Change in volume per atom and distance to the site's neighbours for a set of point defects in crystals that contain gold

For 15 point defects in crystals that contain gold, the change in volume per atom and distance to the site's neighbours were calculated with PBEsol using Quantum ESPRESSO. The results are given below.

\begin{tabular}{lrrrr}
\hline
crystal & crystal structure & defect & change in volume (\%) & mean distance to neighbours (Å) \\
\hline
CsAu3O2 & P-3m1 & 16.7\% Ba & -3.08 & 3.8118 \\
RbAu & CsCl type & 6.25\% Pt & -1.08 & 3.4008 \\
Ca2AuAs & Immm & 12.5\% Na, −3\% biaxial strain in the (110) plane & -0.30 & 3.2664 \\
Ti3Au & Pm-3n & 16.7\% Hf & 4.01 & 2.9746 \\
Ag9Au5 & P3m1 & 20\% Hg & 1.72 & 2.9728 \\
Mg5Au & R32 & Pt-doped, cell of 24 atoms & -1.33 & 2.9706 \\
Y3Au3Sb4 & I-43d & 8.33\% Hg & 0.63 & 2.9580 \\
AgAuHg2 & Pmm2 & 25\% Pd, −1.5\% biaxial strain in the (001) plane & -1.63 & 2.9421 \\
Li2CdAu & Heusler & 25\% Hg & 2.61 & 2.7850 \\
Au & bcc & Mn-doped, cell of 32 atoms & -1.00 & 2.7255 \\
YAgAu4 & F-43m & Cd-doped, cell of 24 atoms & 0.66 & 2.7208 \\
Zn3Ni3Au2 & P-4m2 & 25\% Li & -2.15 & 2.6176 \\
LaAuO2 & P6\_3/mmc & Pb-doped, cell of 32 atoms & -0.21 & 2.4314 \\
Ca2AuN & Cmcm & O-doped, cell of 32 atoms & -0.68 & 2.4265 \\
CuAuO & Cmme & Co-doped, cell of 24 atoms & -0.58 & 1.8059 \\
\hline
\end{tabular}

Sorting by the distance to the site's neighbours does not bring the change in volume per atom into any recognizable order. Ag9Au5 with 20% Hg and AgAuHg2 with 25% Pd have nearly the same distance to the site's neighbours (2.9728 Å and 2.9421 Å), but their change in volume per atom differs clearly: 1.72 % against -1.63 %.